**Density, formation energy and lattice parameter a in crystals with the zinc-blende structure**

Below are density, formation energy and lattice parameter a for 13 crystals with the zinc-blende structure. The values come from MACE-MPA-0+D3(BJ) calculations run in MACE 0.3.16. No calculation went into the mean atomic mass. It is taken from the formula.

```
crystal	density (g/cm³)	formation energy (eV/atom)	a (Å)	mean atomic mass (u)
BeS	2.45	-1.1533	4.81	20.54
CsBr	2.69	-1.8849	8.06	106.41
BP	3.08	-0.4563	4.48	20.89
AlN	3.24	-1.5416	4.38	20.49
ZnS	4.15	-0.8726	5.38	48.72
CdS	4.74	-0.6808	5.87	72.23
BAs	5.24	-0.0470	4.77	42.87
GaAs	5.26	-0.3194	5.67	72.32
ZnO	5.56	-1.5708	4.60	40.69
ZnTe	5.60	-0.3835	6.12	96.49
InSb	5.65	-0.0396	6.53	118.29
HgSe	7.81	-0.1930	6.20	139.78
HgO	9.82	-0.3394	5.27	108.29
```

Sorting by mean atomic mass brings out a trend. A higher mean atomic mass generally means a larger lattice parameter a. The tendency does not always hold. For HgO, the mean atomic mass is higher than for CdS (108.29 u against 72.23 u), and still its lattice parameter a is smaller (5.27 Å against 5.87 Å). Of all entries, CsBr shows the largest lattice parameter a (8.06 Å) and AlN the smallest (4.38 Å).